Given below are volume per atom and density of 9 crystals that contain silver, as calculated with r2SCAN using the unnamed plane-wave code. The mean atomic mass is not a calculated result. It follows from the formula.

```
crystal      structure  volume per atom (Å³)  mean atomic mass (u)  density (g/cm³)
Ag2GeS3             Cc                  22.2                    64             4.79
CuAgHgSnSe4        I-4                  26.3                   101             6.35
InAgSnO4        Pmc2_1                  13.2                    58             7.30
AgPbAs        P4_2/mmc                  28.5                   130             7.58
CoCu2Ag           P3m1                  13.0                    73             9.39
GaAg3             R-3m                  16.9                    98             9.65
CuAg2Pd3Sn2       Pmm2                  16.5                   104            10.51
InAgAu2           P3m1                  18.9                   154            13.54
AgAu7            Fm-3m                  17.5                   186            17.65
```

The density ranges from 4.79 g/cm³ for Ag2GeS3 to 17.65 g/cm³ for AgAu7. Where the mean atomic mass is higher, the density is usually higher as well. Compare CuAgHgSnSe4 (mean atomic mass 101 u, density 6.35 g/cm³) with CoCu2Ag (mean atomic mass 73 u, density 9.39 g/cm³). CuAgHgSnSe4 has the higher mean atomic mass, yet the lower density. The density of CuAgHgSnSe4 is below that of CoCu2Ag in spite of heavier atoms. This follows from the larger volume per atom of CuAgHgSnSe4, 26.3 Å³ against 13.0 Å³, since density equals mean atomic mass divided by volume per atom.